# Calculated volume per atom, formation energy and density of states near the Fermi level of crystals of space group P6_3/mmc that contain germanium

The volume per atom, formation energy and density of states near the Fermi level given here for 9 crystals of space group P6_3/mmc that contain germanium were obtained by calculation, with PBEsol as the method and GPAW as the code. The mean atomic mass listed here is derived from the formula, not computed by the workflow.

| crystal | volume per atom (Å³) | formation energy (eV/atom) | DOS within 0.2 eV of the Fermi level (states/eV per atom) | mean atomic mass (u) |
|---|---|---|---|---|
| FeGe | 17.0 | 0.3927 | 1.1 | 64.24 |
| Co2Ge | 11.2 | -0.1512 | 1.0 | 63.50 |
| Cr2GeC | 10.8 | -0.1628 | 0.9 | 47.16 |
| NiSiGe | 13.8 | 0.2871 | 0.8 | 53.14 |
| Pd2Ge | 14.6 | -0.4437 | 0.5 | 95.16 |
| Nb2GeC | 14.0 | -0.6479 | 0.4 | 67.61 |
| Au2Ge | 17.8 | 0.0686 | 0.3 | 155.52 |
| AgGeB | 14.8 | 0.5608 | 0.2 | 63.77 |
| Ca2Ge | 25.7 | -0.5932 | 0.1 | 50.93 |

Among all entries, AgGeB shows the highest formation energy and Nb2GeC the lowest formation energy, with values of 0.5608 eV/atom and -0.6479 eV/atom respectively. The formation energy gives little indication of the density of states near the Fermi level here, since the two do not follow each other in any clear way.